Calculated density and mean nearest-neighbour distance of crystals of two elements

In the table, calculated values of the density and mean nearest-neighbour distance are given for 15 crystals of two elements. The calculations were performed with VASP 6.6.1 at the MS-B86bl level. The mean atomic mass was determined from the formula of each crystal, not from the calculations.

```
crystal,structure,density (g/cm³),mean nearest-neighbour distance (Å),mean atomic mass (u)
RuO2,rutile,7.0,1.946,44.4
TiNb,P-6m2,6.5,2.886,70.4
MgZr3,I4/mmm,5.5,3.141,74.5
SiO2,C222_1,2.1,1.616,20.0
ZnTe,zinc blende,5.5,2.661,96.5
AlSe,rock salt,4.4,2.720,53.0
GaN,zinc blende,6.0,1.958,41.9
AgPt,P4/nmm,15.9,2.767,151.5
MgTe,rock salt,4.7,2.988,76.0
NbB,Cmcm,7.6,2.146,51.9
AgPt,P4/mmm,15.8,2.751,151.5
GaSe,rock salt,5.9,2.759,74.3
NiB,Cmcm,7.3,1.939,34.8
GaP,zinc blende,4.1,2.371,50.3
HfO2,P4_2/nmc,10.4,2.050,70.2
```

Crystals with a higher mean atomic mass tend to have a larger mean nearest-neighbour distance as well. A departure from this tendency is seen for ZnTe and TiNb. Although the mean atomic mass of ZnTe (96.5 u) is higher than that of TiNb (70.4 u), its mean nearest-neighbour distance is smaller, at 2.661 Å against 2.886 Å. Among the crystals listed, the mean nearest-neighbour distance is largest for MgZr3, at 3.141 Å, and smallest for SiO2, at 1.616 Å.